This table holds the elastic constant C13 and shear modulus of 7 crystals of space group P3m1. All values were computed in UPET 0.3.1 at the PET-OMat-S level.

<table>
<tr><th>crystal</th><th>C13 (GPa)</th><th>shear modulus (GPa)</th></tr>
<tr><td>TiAl3Co</td><td>55</td><td>52.8</td></tr>
<tr><td>ZrHfTi4N6</td><td>176</td><td>146.0</td></tr>
<tr><td>ZnCd2CuO4</td><td>84</td><td>19.7</td></tr>
<tr><td>AlGa2B3N6</td><td>97</td><td>131.7</td></tr>
<tr><td>Mg6TeS5</td><td>37</td><td>16.7</td></tr>
<tr><td>ZnCd5Se4S2</td><td>33</td><td>17.3</td></tr>
<tr><td>Hg6TeS5</td><td>32</td><td>14.8</td></tr>
</table>

Of the crystals in the table, ZrHfTi4N6 has the highest shear modulus, 146.0 GPa, and Hg6TeS5 the lowest, 14.8 GPa. Sorting by elastic constant C13 roughly sorts by shear modulus as well, in the same direction. This does not hold for ZnCd2CuO4 against TiAl3Co. With 84 GPa its elastic constant C13 is higher than the 55 GPa of TiAl3Co, but its shear modulus is lower: 19.7 GPa compared with 52.8 GPa. The mean shear modulus is 16.3 GPa for the 3 crystals that contain sulfur and 87.5 GPa for those that do not.